This entry gives net spin moment per atom and density of states near the Fermi level for 7 crystals that contain oxygen. The values come from rVV10 calculations in VASP 6.6.1. Relaxation of the structures was done earlier, with PBE. Unlike the other columns, the mean atomic mass is derived from the formula. These calculations do not show whether all of these crystals can be made. Some exist only on paper.

```
crystal    structure  net moment per atom (μB)  mean atomic mass (u)  DOS within 0.2 eV of the Fermi level (states/eV per atom)
Sr2Ni2O5      P4/mmm                       0.3                 41.40                                                      0.899
Sr2Co2O5      P4/mmm                       0.6                 41.46                                                      0.644
GaInFeO4         R3m                       0.6                 43.48                                                      0.431
MnPtO4          Cmmm                       0.5                 52.34                                                      0.332
Sr2Fe2O5      P4/mmm                       0.8                 40.77                                                      0.322
GaInCuO4         R3m                       0.1                 44.58                                                      0.291
TiNbPb2O6     P4/mmm                       0.0                 65.12                                                      0.259
```

Net spin moment per atom ranges from 0.0 μB for TiNbPb2O6 to 0.8 μB for Sr2Fe2O5. Mean atomic mass and net spin moment per atom tend to move in opposite directions. Where the mean atomic mass is higher, the net spin moment per atom is mostly smaller. Compare GaInFeO4 with Sr2Ni2O5. GaInFeO4 has the higher mean atomic mass (43.48 u against 41.40 u), but its net spin moment per atom is larger (0.6 μB against 0.3 μB). The mean atomic mass is almost equal for Sr2Ni2O5 (41.40 u) and Sr2Fe2O5 (40.77 u). The net spin moment per atom is not: 0.3 μB against 0.8 μB.